## Results for films that contain platinum: surface energy and work function

For 16 films that contain platinum, the surface energy and work function were calculated with PBEsol, using VASP, and are collected in the table below.

| crystal | crystal structure | film | surface energy (J/m²) | work function (eV) |
|---|---|---|---|---|
| NbPt2(001) | Immm | 12.7 Å | 2.591 | 5.34 |
| NiPtGe2(100) | Pmn2_1 | 7.2 Å | 1.506 | 4.77 |
| HfPtSi(001) | Pnma | 7.5 Å | 2.566 | 4.08 |
| Pt2SiGe(100) | Pmn2_1 | 7.2 Å | 1.519 | 4.86 |
| Ga4Pt(110) | Ccce | 7.6 Å | 0.813 | 4.27 |
| Al4CuPt(100) | I422 | 6.1 Å | 1.562 | 4.39 |
| AgPt3(111) | Cu3Au type | 6.8 Å | 1.610 | 5.54 |
| Au3Pt(111) | Cu3Au type | 7.0 Å | 1.196 | 5.57 |
| Sc2Pt3Si2(010) | Pbam | 13.0 Å | 2.020 | 3.74 |
| FePt(101) | P4/mmm | 4.4 Å | 2.087 | 4.92 |
| TaAl2Pt(010) | Pmc2_1 | 17.0 Å | 2.491 | 4.12 |
| NiPtSi(100) | I-4m2 | 7.8 Å | 1.766 | 5.08 |
| PtBi(11-20) | NiAs type | 4.4 Å | 0.541 | 3.62 |
| Ga3Pt2(0001) | P-3m1 | 5.3 Å | 1.129 | 4.65 |
| PtAs(11-20) | NiAs type | 7.8 Å | 0.650 | 4.38 |
| Ni2PtSi4(11-20) | R-3m | 5.5 Å | 1.744 | 4.96 |

In this table, the work function and the surface energy show no clear relation to each other. The work function of Al4CuPt(100) (4.39 eV) is close to that of PtAs(11-20) (4.38 eV). Their surface energy, however, differs clearly, at 1.562 J/m² against 0.650 J/m². No crystal in the table has a work function above that of Au3Pt(111), which is 5.57 eV, and none has one below that of PtBi(11-20), which is 3.62 eV.